**Results for magnesium-doped crystals: maximum gap near the Fermi level, distance to the site's neighbours and substitution energy**

We start with 7 magnesium-doped crystals. Their maximum gap near the Fermi level, distance to the site's neighbours and substitution energy were calculated with PBEsol in the unnamed code, and the table shows the results.

```
crystal    crystal structure                      defect  max. gap near the Fermi level (eV)  mean distance to neighbours (Å)  substitution energy (eV)
Y3Sc2InN6               P3m1  Mg-doped, cell of 36 atoms                                0.59                           2.3551                      3.02
Sc5GaN6                 C2/m  Mg-doped, cell of 24 atoms                                0.59                           2.2424                      3.47
Be3P2                   Ia-3  Mg-doped, cell of 40 atoms                                0.69                           2.4437                     -0.04
AlGaInP3                P3m1  Mg-doped, cell of 24 atoms                                1.08                           2.4878                      0.95
Sc2GaN3               Cmc2_1  Mg-doped, cell of 36 atoms                                1.22                           2.1919                      3.23
TiO2                I4_1/amd  Mg-doped, cell of 30 atoms                                2.15                           2.0501                      6.28
ZrO2                  P2_1/c  Mg-doped, cell of 24 atoms                                3.43                           2.1871                      7.61
```

A larger distance to the site's neighbours and a lower substitution energy tend to go together in these crystals, even if not every crystal fits the pattern. Look at Mg-doped Sc5GaN6 and Mg-doped Sc2GaN3 to see that the rule is not strict: Mg-doped Sc5GaN6 has a larger distance to the site's neighbours (2.2424 Å against 2.1919 Å), but a higher substitution energy (3.47 eV against 3.23 eV). The substitution energy is highest for Mg-doped ZrO2 (7.61 eV) and lowest for Mg-doped Be3P2 (-0.04 eV). In distance to the site's neighbours, Mg-doped Sc2GaN3 and Mg-doped ZrO2 hardly differ (2.1919 Å and 2.1871 Å). In substitution energy, on the other hand, they are clearly different (3.23 eV and 7.61 eV). Two conventions apply to the defects: they are neutral, and their energies are for atoms exchanged with the pure elements.